**Calculated surface energy, mean nearest-neighbour distance and work function of films that contain copper**

Table below has 13 films that contain copper. Columns: surface energy, mean nearest-neighbour distance and work function. All values calculated with r2SCAN in the unnamed plane-wave code.

```
crystal           crystal structure    film  surface energy (J/m²)  mean nearest-neighbour distance (Å)  work function (eV)
GaCuO2(10-10)                  R-3m   6.0 Å                   1.83                                 1.83               5.998
Cu2SnTe3(100)                  Imm2   8.6 Å                   0.36                                 2.57               5.123
NiCu2(110)                 fluorite   9.4 Å                   1.48                                 2.32               4.831
Al2CuRu(110)                 P4/mmm   8.6 Å                   1.80                                 2.53               4.811
ScCu2N2Cl(11-20)              P-6m2   7.9 Å                   0.59                                 2.02               4.745
Cu3Pd(311)               Cu3Au type   4.4 Å                   1.81                                 2.46               4.701
Al5Cu3Ru2(100)                 C2/m  12.1 Å                   2.25                                 2.48               4.560
Al4CuPt(11-20)                 R-3m   6.2 Å                   1.48                                 2.46               4.542
CuSn4(110)                     Ccce   8.3 Å                   0.38                                 2.63               4.210
SrCu2Sb2(110)                P4/nmm   4.5 Å                   0.59                                 2.67               3.927
ScHfCu2(110)                 P4/mmm   9.0 Å                   1.58                                 2.63               3.851
Sc3AlCu2(101)                P4/mmm   6.1 Å                   1.65                                 2.67               3.667
LaInCu2(110)                Heusler   9.6 Å                   1.00                                 2.77               2.953
```

Where the work function is larger, the mean nearest-neighbour distance is mostly smaller. One case that does not fit: Cu2SnTe3(100) against Cu3Pd(311). The work function of Cu2SnTe3(100) is larger (5.123 eV against 4.701 eV). Its mean nearest-neighbour distance is larger (2.57 Å against 2.46 Å). Another exception: Al2CuRu(110) against Al4CuPt(11-20). The work function of Al2CuRu(110) is larger, 4.811 eV against 4.542 eV. Its mean nearest-neighbour distance is still larger, 2.53 Å against 2.46 Å. Largest value of mean nearest-neighbour distance is for LaInCu2(110) (2.77 Å). Smallest is for GaCuO2(10-10) (1.83 Å).